**Crystals that contain iron: volume per atom and density**

The table below lists the volume per atom and density of 13 crystals that contain iron, all calculated with rigid-ion Morse in LAMMPS 22 Jul 2025.

| crystal | volume per atom (Å³) | density (g/cm³) |
|---|---|---|
| LiTiFeO4 (Imm2) | 9.823 | 4.2 |
| TiFe2O5 (Cmcm) | 11.051 | 4.5 |
| LiFeO2 (I4_1/amd) | 8.386 | 4.7 |
| MnFe2O4 (F-43m) | 10.789 | 5.1 |
| Sr3Fe2O6 (I4/mmm) | 13.946 | 5.1 |
| CrFeCoO4 (Imma) | 10.420 | 5.3 |
| CrFeO3 (R3c) | 9.668 | 5.4 |
| CrFeO3 (R-3) | 9.668 | 5.4 |
| CrFe3O6 (R3) | 9.587 | 5.5 |
| Fe2O3 (R-3c) | 9.504 | 5.6 |
| ZnFe4NiO8 (R3m) | 10.091 | 5.6 |
| BaZrFe2O6 (P4/mmm) | 11.531 | 6.3 |
| BaFe2SnO6 (P4/mmm) | 11.756 | 6.5 |

Knowing the density of a crystal in this set tells you little about its volume per atom. To get density, divide the mean atomic mass (in u) by the volume per atom (in Å³), then multiply by 1.6605 for g/cm³. Of all entries, Sr3Fe2O6 has the largest volume per atom at 13.946 Å³, and LiFeO2 has the smallest volume per atom at 8.386 Å³.